# Maximum gap near the Fermi level and maximum atomic spin moment calculated for hafnium-doped crystals that contain oxygen

This table records the calculated maximum gap near the Fermi level and maximum atomic spin moment for 12 hafnium-doped crystals that contain oxygen. All calculations were done with r2SCAN in VASP.

| crystal | crystal structure | defect | max. gap near the Fermi level (eV) | max. spin moment of an atom (μB) |
|---|---|---|---|---|
| LaNbO4 | I4_1/a | Hf-doped, cell of 48 atoms | 4.47 | 0.107 |
| YVO4 | I4_1/a | Hf-doped, cell of 24 atoms | 2.81 | 0.185 |
| Sr3V2O8 | R-3m | Hf-doped, cell of 26 atoms | 3.62 | 0.221 |
| Ba3Nb2O8 | R-3m | Hf-doped, cell of 26 atoms | 4.86 | 0.223 |
| Ta3VO10 | Amm2 | Hf-doped, cell of 42 atoms | 1.92 | 0.232 |
| YAsO4 | I4_1/a | Hf-doped, cell of 24 atoms | 1.93 | 0.277 |
| Ba3V2O8 | R-3m | Hf-doped, cell of 26 atoms | 3.40 | 0.352 |
| Y3TaO7 | Cmcm | Hf-doped, cell of 44 atoms | 2.92 | 0.552 |
| Y2TaNbO8 | C2 | Hf-doped, cell of 24 atoms | 3.28 | 0.730 |
| LiLa2FeO6 | R-3 | Hf-doped, cell of 40 atoms | 0.96 | 2.480 |
| BiFeO3 | R3c | Hf-doped, cell of 30 atoms | 1.68 | 3.973 |
| VMnCuO4 | Cmcm | Hf-doped, cell of 28 atoms | 0.90 | 4.431 |

A larger maximum atomic spin moment tended to go with a smaller maximum gap near the Fermi level in this set. The tendency did not hold for Hf-doped Y2TaNbO8 and Hf-doped Ta3VO10. Although the maximum atomic spin moment of Hf-doped Y2TaNbO8 was larger (0.730 μB, compared with 0.232 μB), its maximum gap near the Fermi level came out larger (3.28 eV, compared with 1.92 eV).

We compared the 3 crystals that contain niobium with the rest: their mean maximum gap near the Fermi level was 4.20 eV, compared with 2.24 eV for the others. The maximum gap near the Fermi level ranged from 0.90 eV for Hf-doped VMnCuO4 to 4.86 eV for Hf-doped Ba3Nb2O8, so these two crystals had the smallest and the largest maximum gap near the Fermi level in the set.